# Calculated transverse speed of sound, lattice parameter b and lattice parameter c across crystals of space group Amm2 that contain arsenic

For 7 crystals of space group Amm2 that contain arsenic, we calculate the transverse speed of sound, lattice parameter b and lattice parameter c with r2SCAN, running the calculations in the unnamed code, and collect the results in the table below.

```
crystal,transverse speed of sound (km/s),b (Å),c (Å)
Al4AsP3,4.29,7.82,11.0502
Al4As3P,3.71,7.96,11.2487
Ga4SbAsP2,3.11,8.03,11.3693
GaIn3As2P2,2.62,8.33,11.8125
Al2In2Sb3As,2.40,8.81,12.4918
In4As3P,2.38,8.57,12.1062
In4SbAsP2,2.33,8.66,12.2652
```

The highest transverse speed of sound belongs to Al4AsP3 (4.29 km/s) and the lowest to In4SbAsP2 (2.33 km/s). The table shows an opposing tendency: a higher transverse speed of sound usually goes with a smaller lattice parameter c.

The trend does not hold for Al2In2Sb3As and In4As3P. The transverse speed of sound of Al2In2Sb3As (2.40 km/s) exceeds that of In4As3P (2.38 km/s), while the lattice parameter c of Al2In2Sb3As (12.4918 Å) is larger than the 12.1062 Å of In4As3P. Split the table in two: 4 crystals contain indium and average a transverse speed of sound of 2.43 km/s, and the remaining ones average 3.70 km/s.